Films with (10-10) faces: density of states near the Fermi level, maximum atomic spin moment and surface energy

The table below lists density of states near the Fermi level, maximum atomic spin moment and surface energy for 16 films with (10-10) faces. These are calculated values, obtained with PBE using GPAW.

| crystal | crystal structure | film | DOS within 0.2 eV of the Fermi level (states/eV per atom) | max. spin moment of an atom (μB) | surface energy (J/m²) |
|---|---|---|---|---|---|
| MnCdTe2(10-10) | P-3m1 | 3.7 Å | 0.37 | 4.01 | 0.30 |
| MnZnTe2(10-10) | P-3m1 | 3.6 Å | 0.38 | 3.98 | 0.32 |
| MnNiTe2(10-10) | P-3m1 | 3.5 Å | 0.69 | 3.84 | 0.41 |
| MnBi(10-10) | NiAs type | 11.2 Å | 0.51 | 3.54 | 0.66 |
| CrTe(10-10) | NiAs type | 14.3 Å | 0.50 | 3.46 | 0.42 |
| CrGeTe2(10-10) | P-3m1 | 14.4 Å | 0.33 | 3.37 | 0.23 |
| TiCrSe2(10-10) | P-3m1 | 9.5 Å | 0.58 | 3.36 | 0.49 |
| CrSb(10-10) | NiAs type | 3.5 Å | 1.00 | 2.99 | 0.91 |
| NbMnP2(10-10) | P-3m1 | 8.6 Å | 0.68 | 2.94 | 1.43 |
| FeNi(10-10) | R-3m | 3.6 Å | 1.19 | 2.86 | 2.24 |
| FeSe(10-10) | NiAs type | 9.9 Å | 1.09 | 2.58 | 0.58 |
| CoAg(10-10) | R-3m | 4.7 Å | 1.38 | 1.89 | 1.09 |
| FeGe(10-10) | P6/mmm | 15.7 Å | 0.78 | 1.87 | 1.33 |
| Al2Co(10-10) | P-3m1 | 7.1 Å | 0.75 | 1.55 | 1.18 |
| ZnCo(10-10) | P6/mmm | 7.1 Å | 0.92 | 1.50 | 1.30 |
| NiPt(10-10) | R-3m | 5.5 Å | 1.58 | 0.96 | 1.88 |

The largest maximum atomic spin moment in the table belongs to MnCdTe2(10-10) (4.01 μB), and the smallest to NiPt(10-10) (0.96 μB). The maximum atomic spin moment and the surface energy broadly run in opposite directions here. A larger maximum atomic spin moment usually means a lower surface energy, though not in every case. An example that does not fit is FeNi(10-10) against Al2Co(10-10): 2.86 μB against 1.55 μB in maximum atomic spin moment, but 2.24 J/m² against 1.18 J/m² in surface energy, so the surface energy of FeNi(10-10) is higher. MnNiTe2(10-10) and CrGeTe2(10-10) are another exception: MnNiTe2(10-10) has the larger maximum atomic spin moment of the two (3.84 μB against 3.37 μB), yet its surface energy is higher, at 0.41 J/m² compared with 0.23 J/m² for CrGeTe2(10-10).